Data set on crystals of three elements: maximum atomic spin moment and density of states near the Fermi level

This section reports the maximum atomic spin moment and density of states near the Fermi level of 9 crystals of three elements. The values were calculated with GPAW, using PBE+D3(BJ). Mean atomic masses were derived from the formulas and are not outputs of the calculations.

```
crystal	structure	max. spin moment of an atom (μB)	mean atomic mass (u)	DOS within 0.2 eV of the Fermi level (states/eV per atom)
MnPbF6	P4/mmm	3.6	47.02	0.17
HfVSe4	C2/m	1.2	90.89	0.48
VPtS4	P2/m	1.1	62.38	0.43
ScVTe4	P-6m2	0.9	101.05	0.54
NiRhCl6	C2	0.9	46.79	0.61
V2Te3Se	P3m1	0.8	93.94	0.45
VSbSe4	P2/m	0.8	81.43	0.60
Hf2MoS6	C2/m	0.6	71.70	0.49
Fe4TeS3	P4mm	0.2	55.89	0.63
```

In general, the maximum atomic spin moment is smaller where the density of states near the Fermi level is higher. This does not hold for NiRhCl6 compared with Hf2MoS6. With a higher density of states near the Fermi level, 0.61 states/eV per atom versus 0.49 states/eV per atom, NiRhCl6 nonetheless has a larger maximum atomic spin moment, 0.9 μB versus 0.6 μB.

For ScVTe4 and V2Te3Se, the tendency is not followed either. ScVTe4 is found to have the higher density of states near the Fermi level of the two (0.54 states/eV per atom and 0.45 states/eV per atom, respectively), whereas the maximum atomic spin moment calculated for ScVTe4 (0.9 μB) is larger than that calculated for V2Te3Se (0.8 μB). The smallest maximum atomic spin moment was calculated for Fe4TeS3, 0.2 μB, whereas MnPbF6 reaches the largest maximum atomic spin moment in the set, 3.6 μB.